Computed Poisson's ratio, transverse speed of sound, elastic constant C12 and mean nearest-neighbour distance of crystals that contain scandium

We calculated Poisson's ratio, transverse speed of sound, elastic constant C12 and mean nearest-neighbour distance for 6 crystals that contain scandium. The runs used LDA in Quantum ESPRESSO 7.5. Results are in the table.

```
crystal	structure	Poisson's ratio	transverse speed of sound (km/s)	C12 (GPa)	mean nearest-neighbour distance (Å)
Sc3AlPb	Pm-3m	0.2530	2.545	3.74	2.700
Sc3GaPb	Pm-3m	0.2456	2.627	9.29	2.671
ScInN2	P-4m2	0.3648	2.879	84.58	2.089
ScN	rock salt	0.1934	6.258	110.21	2.214
ScInN2	R-3m	0.2473	4.354	119.76	2.241
ScPt2	cubic Laves	0.3030	2.616	170.55	2.754
```

Crystals with a higher transverse speed of sound mostly have a smaller mean nearest-neighbour distance. Compare ScN and ScInN2 (P-4m2). Transverse speed of sound: 6.258 km/s and 2.879 km/s. Mean nearest-neighbour distance: 2.214 Å and 2.089 Å. So ScN has the higher transverse speed of sound but the larger mean nearest-neighbour distance. The mean nearest-neighbour distance ranges from 2.089 Å for ScInN2 (P-4m2) to 2.754 Å for ScPt2.